Calculated maximum atomic spin moments of crystals of space group R-3m

We calculated the maximum atomic spin moments of 6 crystals of space group R-3m with PBE. The calculations used VASP. The table gives the results. Structural relaxation was done separately, with PBEsol. Mean atomic masses are taken from the formula alone.

| crystal | mean atomic mass (u) | max. spin moment of an atom (μB) |
|---|---|---|
| Mn2GaCo4Pb | 78 | 2.928 |
| Mn2GaCo4Sn | 67 | 2.889 |
| Mn2GaCo4Ge | 61 | 2.813 |
| Co2NiCu | 60 | 1.582 |
| Mn2GaCo4Si | 55 | 2.776 |
| CaCo4O8 | 31 | 0.435 |

- In most cases, a higher mean atomic mass goes with a larger maximum atomic spin moment.
- Co2NiCu and Mn2GaCo4Si go against this trend. The mean atomic mass of Co2NiCu is higher (60 u against 55 u). Yet its maximum atomic spin moment is smaller: 1.582 μB against 2.776 μB.
- The mean atomic mass of Mn2GaCo4Ge (61 u) is close to that of Co2NiCu (60 u). The maximum atomic spin moment, however, is 2.813 μB for Mn2GaCo4Ge and 1.582 μB for Co2NiCu.
- Consider Mn2GaCo4Si 2.776 μB, Mn2GaCo4Ge 2.813 μB, Mn2GaCo4Sn 2.889 μB, Mn2GaCo4Pb 2.928 μB. Here one element is replaced by the next one down its group. Each step raises the maximum atomic spin moment.

Calculations of this kind cannot confirm that each crystal can be made. Some of them exist only on paper.